**Computed degree of spin polarisation near the Fermi level, maximum atomic spin moment and density of states near the Fermi level for crystals of two elements**

This memo covers 8 crystals of two elements. Their degree of spin polarisation near the Fermi level, maximum atomic spin moment and density of states near the Fermi level come from WC calculations run in SIESTA and are given in the table that follows. Structural relaxation was done separately, with PBE, ahead of the calculations reported here.

```
crystal             degree of spin polarisation (%)  max. spin moment of an atom (μB)  DOS within 0.2 eV of the Fermi level (states/eV per atom)
CrGa4 (Immm)                                   2.98                               3.5                                                        0.5
MnNi3 (Pmmm)                                  30.98                               3.3                                                        1.2
FePd3 (Cu3Au type)                            45.67                               3.3                                                        0.8
FeNi3 (Cu3Au type)                            57.63                               2.9                                                        0.7
Fe3Ni2 (C2/m)                                 58.29                               2.7                                                        0.8
LaCo5 (P6/mmm)                                79.93                               1.5                                                        1.7
VO2 (I4_1/amd)                                99.26                               1.1                                                        0.7
CrO2 (P4_2/mnm)                              100.00                               2.0                                                        0.2
```

In most rows, a higher degree of spin polarisation near the Fermi level is paired with a smaller maximum atomic spin moment. Treat this as a tendency, not a rule. A counterexample: CrO2 (degree of spin polarisation near the Fermi level 100.00 %, maximum atomic spin moment 2.0 μB) and LaCo5 (degree of spin polarisation near the Fermi level 79.93 %, maximum atomic spin moment 1.5 μB). The degree of spin polarisation near the Fermi level of CrO2 is higher, yet its maximum atomic spin moment is larger. The maximum atomic spin moment spans a range from 1.1 μB for VO2 up to 3.5 μB for CrGa4.